## Results for oxygen interstitials: maximum shift of a host atom and defect formation energy

Here you find 10 oxygen interstitials. For each of them, the maximum shift of a host atom and defect formation energy were calculated with MACE-MPA-0 in MACE, and the table shows the results.

```
crystal    crystal structure                                                                      defect  max. shift of a host atom (Å)  defect formation energy (eV)
TaC                   I4/mmm   O interstitial, −1.6% biaxial strain in the (001) plane, cell of 33 atoms                          0.269                           2.9
Al2GaInO6                 Cm                                            O interstitial, cell of 31 atoms                          1.085                           1.8
Pt                       fcc                                            O interstitial, cell of 28 atoms                          0.258                           1.7
GaN                 wurtzite                                            O interstitial, cell of 37 atoms                          0.550                           1.4
KNbO3                    R3m                                            O interstitial, cell of 36 atoms                          0.515                           1.3
Pd                       fcc                                            O interstitial, cell of 28 atoms                          0.240                           1.2
LaCl3                 P6_3/m                                            O interstitial, cell of 25 atoms                          0.862                           0.2
SnC                 wurtzite                                            O interstitial, cell of 37 atoms                          0.584                          -0.6
HfN                   I4/mmm  O interstitial, +0.75% biaxial strain in the (001) plane, cell of 33 atoms                          0.277                          -1.1
Rb                       bcc                                            O interstitial, cell of 33 atoms                          1.044                          -3.1
```

The highest defect formation energy in the table belongs to the O interstitial in TaC and the lowest defect formation energy to the O interstitial in Rb. No clear connection between the defect formation energy and the maximum shift of a host atom can be seen in this table.